**The maximum instantaneous d-shell moment, maximum lasting d-shell moment and Sommerfeld coefficient of crystals of three elements**

In the following table I have gathered the maximum instantaneous d-shell moment, maximum lasting d-shell moment and Sommerfeld coefficient of 17 crystals of three elements, which were obtained from PBEsol+DMFT calculations carried out in w2dynamics. The crystal structures used here had already been relaxed with PBEsol before these calculations were carried out. DMFT describes the paramagnet at 600 K.

```
crystal,structure,max. instantaneous moment of a d shell (μB),max. lasting moment of a d shell (μB),Sommerfeld coefficient γ (mJ/(K²·mol of atoms))
MoPbO3,cubic perovskite,1.77,0.6,1.63
HfAlPd2,Heusler,0.78,0.0,1.31
Co3InN,Pm-3m,1.48,0.5,6.42
Fe3Ge2Pb,P6/mmm,1.92,1.0,16.20
MnFeB,P4/mbm,2.03,0.6,6.30
Fe6Ge2C,P-62m,2.14,1.5,22.09
Mn5CoSi6,Immm,2.17,1.2,10.75
TiVSi4,F222,1.84,0.1,0.95
ZrTaV4,Pmma,1.91,0.3,5.26
Fe4SeS5,C2,1.63,0.2,0.99
TaVSe5,P-1,2.04,0.9,2.06
HfV3C4,Pm-3m,1.74,0.2,1.46
Mn4Si3Ge,R3,2.02,0.8,6.01
GaFe6Ge2,P-62m,2.15,1.4,22.45
Fe6Ge2B,P-62m,2.20,1.6,28.00
Mg2NbO3,P-3m1,1.53,0.1,0.48
Mn2SiGe,P2_1,2.07,0.9,6.80
```

The maximum lasting d-shell moment and the Sommerfeld coefficient appear to be linked, since a larger maximum lasting d-shell moment generally comes with a larger Sommerfeld coefficient in this set. TaVSe5 does not follow this trend, however: its maximum lasting d-shell moment is larger than that of Co3InN (0.9 μB against 0.5 μB), yet its Sommerfeld coefficient, 2.06 mJ/(K²·mol of atoms), is smaller than the 6.42 mJ/(K²·mol of atoms) of Co3InN. Of all the crystals in the table, Fe6Ge2B has the largest Sommerfeld coefficient at 28.00 mJ/(K²·mol of atoms), while Mg2NbO3 has the smallest Sommerfeld coefficient at 0.48 mJ/(K²·mol of atoms). A mean Sommerfeld coefficient of 16.93 mJ/(K²·mol of atoms) is found for the 6 crystals that contain germanium, against 3.42 mJ/(K²·mol of atoms) for all the others.